**Density and volume per atom of crystals of space group P3m1 that contain tellurium**

The table gives calculated density and volume per atom for 12 crystals of space group P3m1 that contain tellurium. The calculations were done in the unnamed code at the PBE level.

```
crystal,density (g/cm³),volume per atom (Å³)
Ga2TeS5,3.537,25.1
Sr2BeTe3,3.896,40.3
Mg3ZnTe4,4.052,33.2
Be3TeSe2,4.092,21.1
ScInTeSe,5.220,29.1
Be2CdTe3,5.290,26.9
Cd3TeSe2,5.415,31.8
Ge2SnTe3,6.017,29.8
Bi3Te2S,6.141,41.2
Si2BiTe5,6.299,29.8
HgTe,7.406,36.8
HfMoTe5,7.627,28.4
```

For these crystals, the density does not follow the volume per atom in any obvious way. The density is the mean atomic mass divided by the volume per atom. With the mass in u and the volume in Å³, multiplying by 1.6605 gives the density in g/cm³. The volume per atom ranges from 21.1 Å³ for Be3TeSe2 up to 41.2 Å³ for Bi3Te2S.